Calculated density of states near the Fermi level and work function for films with (001) faces

Below are density of states near the Fermi level and work function for 12 films with (001) faces. All numbers come from LDA calculations run in GPAW. Before these calculations, all structures had been relaxed using PBE.

<table>
<tr><th>crystal</th><th>crystal structure</th><th>film</th><th>DOS within 0.2 eV of the Fermi level (states/eV per atom)</th><th>work function (eV)</th></tr>
<tr><td>W2MoSi6(001)</td><td>Immm</td><td>9.7 Å</td><td>0.513</td><td>5.1</td></tr>
<tr><td>MnB(001)</td><td>–</td><td>8 Å, Mn at the surface</td><td>0.748</td><td>5.1</td></tr>
<tr><td>Ru3Mo2(001)</td><td>–</td><td>10 Å, Mo at the surface</td><td>1.227</td><td>5.0</td></tr>
<tr><td>PtSi(001)</td><td>Pnma</td><td>12.0 Å</td><td>0.302</td><td>4.9</td></tr>
<tr><td>InP(001)</td><td>rock salt</td><td>13.8 Å</td><td>0.601</td><td>4.9</td></tr>
<tr><td>NiSi(001)</td><td>–</td><td>8 Å, Si at the surface</td><td>0.528</td><td>4.7</td></tr>
<tr><td>WSi2(001)</td><td>I4/mmm</td><td>11.8 Å</td><td>0.532</td><td>4.6</td></tr>
<tr><td>TiSi2(001)</td><td>Fddd</td><td>4.3 Å</td><td>0.801</td><td>4.2</td></tr>
<tr><td>AlGaCd(001)</td><td>–</td><td>9 Å, Cd at the surface</td><td>0.358</td><td>4.2</td></tr>
<tr><td>TaNb2C3(001)</td><td>I4/mmm</td><td>6.7 Å</td><td>0.398</td><td>3.9</td></tr>
<tr><td>Nb(001)</td><td>–</td><td>12 Å, Nb at the surface</td><td>1.315</td><td>3.9</td></tr>
<tr><td>NaIn(001)</td><td>Fd-3m</td><td>7.4 Å</td><td>0.656</td><td>3.3</td></tr>
</table>

Here the density of states near the Fermi level gives no useful hint about the work function.